# Energy above the bulk and band gap of sheets that contain bismuth

Listed are 10 sheets that contain bismuth with their energy above the bulk and band gap, as calculated with PBE+D3(BJ) in GPAW 26.7.0.

```
crystal                form  energy above the bulk (J/m²)  band gap (eV)
In2BiSbTe6         2 layers                         0.441          0.000
ScBiSb2Te3Se3      2 layers                         0.456          0.242
PdBi2          single layer                         1.049          0.000
AlIn3Bi2Sb2    single layer                         0.763          0.000
YBiSe2S            3 layers                         0.477          0.000
BiAsTe2Se          3 layers                         0.482          0.320
ScBi2SbTe4Se2  single layer                         0.403          0.894
Bi4Sb2Te6Se3   single layer                         0.425          0.746
AgBiP2Se6      single layer                         0.356          1.466
AuBiAsCl           4 layers                         0.595          0.000
```

Band gap and energy above the bulk tend to move in opposite directions, a larger band gap mostly going with a lower energy above the bulk. The tendency does not hold for BiAsTe2Se and In2BiSbTe6: the band gap of BiAsTe2Se is larger (0.320 eV against 0.000 eV), while its energy above the bulk is higher (0.482 J/m² against 0.441 J/m²). The energy above the bulk ranges from 0.356 J/m² for AgBiP2Se6 to 1.049 J/m² for PdBi2.